**Calculated work function and density of states near the Fermi level of films that contain aluminium**

The table below lists the work function and density of states near the Fermi level of 10 films that contain aluminium, all calculated with LDA in VASP 6.6.1. The calculations start from structures that had already been relaxed with PBE.

```
crystal       crystal structure    film  work function (eV)  DOS within 0.2 eV of the Fermi level (states/eV per atom)
Ti2AlGa(110)               Pmmm   9.3 Å               4.523                                                       1.16
AlCo(001)                 P2_13  11.5 Å               4.761                                                       1.14
TiAl4Cu(100)             P4/nmm   4.0 Å               4.017                                                       0.78
TiAl(11-20)             WC type   5.8 Å               3.679                                                       0.78
TiAlNi2(110)            Heusler   8.3 Å               4.476                                                       0.76
AlGaCo2(110)             P4/mmm  10.1 Å               5.128                                                       0.66
Al3In(100)               I4/mmm  10.5 Å               4.439                                                       0.47
Al4CuRh(100)               I422  12.1 Å               4.448                                                       0.44
AlSb(100)                 I-4m2  13.7 Å               4.340                                                       0.41
AlBAs2(110)                C2/m  10.5 Å               4.972                                                       0.33
```

At one end of the range stands Ti2AlGa(110), whose density of states near the Fermi level of 1.16 states/eV per atom is the highest in the table, and at the other end AlBAs2(110), with 0.33 states/eV per atom. Within this set, knowing the density of states near the Fermi level of a crystal says little about its work function. For the 4 crystals that contain titanium, the mean density of states near the Fermi level comes to 0.87 states/eV per atom, and for the others to 0.57 states/eV per atom.